For this exercise I calculated the Fermi velocities of 11 crystals of space group P-4m2 with LDA, running FLEUR MaX-R8.1, and collected the results in the table below. All calculations start from structures relaxed with another method, PBEsol. The mean atomic mass in the table is not a result of the calculations. It follows from the formula alone.

```
crystal	mean Fermi velocity (×10⁵ m/s)	mean atomic mass (u)
In2BiAs	9.72	128.4
In2SbAs	9.60	106.6
In2AsP	9.52	83.9
GaSbAs2	5.43	85.3
AlSbP2	5.12	52.7
TiAlN2	3.04	25.7
AlRuN2	2.36	39.0
Ni2BrN	2.29	52.8
VAlN2	2.07	26.5
VFeN2	2.02	33.7
Ni2NF	1.68	37.6
```

The highest Fermi velocity in the table belongs to In2BiAs (9.72 ×10⁵ m/s), the lowest to Ni2NF (1.68 ×10⁵ m/s). A higher Fermi velocity tends to come with a higher mean atomic mass here, although the pattern is not strict. There are exceptions, such as TiAlN2 and Ni2NF: TiAlN2 has the higher Fermi velocity (3.04 ×10⁵ m/s against 1.68 ×10⁵ m/s), yet its mean atomic mass is lower (25.7 u against 37.6 u). I split the table into the 3 crystals that contain indium and the remaining ones. Their mean Fermi velocities are 9.61 ×10⁵ m/s and 3.00 ×10⁵ m/s.